A data brief on crystals of space group P4/mmm: minimum direct gaps

For 12 crystals of space group P4/mmm, the minimum direct gaps were calculated with vdW-DF-C09, using SIESTA, and are listed in the table. The structures used here come from an earlier relaxation with PBEsol. Mean atomic masses are derived from the formulas and are not outputs of the calculations.

```
crystal    minimum direct gap (eV)  mean atomic mass (u)
Rb3I2Br                       3.71                 98.35
BaSn2PbO6                     1.55                 67.79
BaZr2PbO6                     3.39                 62.30
Ba2TaAlO6                     1.24                 57.86
Sr2HfSnO6                     2.89                 56.84
BaTi2PbO6                     1.99                 53.63
Sr2ZrSnO6                     2.82                 48.12
Sr2TiSnO6                     2.37                 43.78
Al7InN8                       3.58                 25.98
Al2GaF9                       5.68                 24.56
YAl7N8                        0.30                 24.36
Al7GaN8                       3.25                 23.17
```

The minimum direct gap does not follow the mean atomic mass in any clear way across this set.